For 14 elemental crystals, the volume per atom and density were calculated with PBE, using the unnamed plane-wave code. The results are given in the following table.

```
crystal  structure  volume per atom (Å³)  density (g/cm³)
Sb        P6_3/mmc                 27.42              7.4
Ru           Pm-3m                 15.86             10.6
P           P4/mbm                 15.66              3.3
Cl             fcc                 21.23              2.8
Au           P-6m2                 17.99             18.2
P           I4/mcm                 20.92              2.5
Al            Pnma                 17.85              2.5
Rb          P4_132                 97.24              1.5
Sn             fcc                 27.99              7.0
Sn             R-3                 28.25              7.0
S             P4mm                 27.17              2.0
Mo            Fmmm                 16.48              9.7
Mg             bcc                 22.94              1.8
B            Ia-3d                  7.78              2.3
```

No clear relation between the density and the volume per atom was evident in this table. The density of each crystal equalled its mean atomic mass over its volume per atom, where a mass in u divided by a volume in Å³, times 1.6605, gave the value in g/cm³. Volumes calculated with PBE tend to be slightly larger than measured, so the resulting densities are slightly low.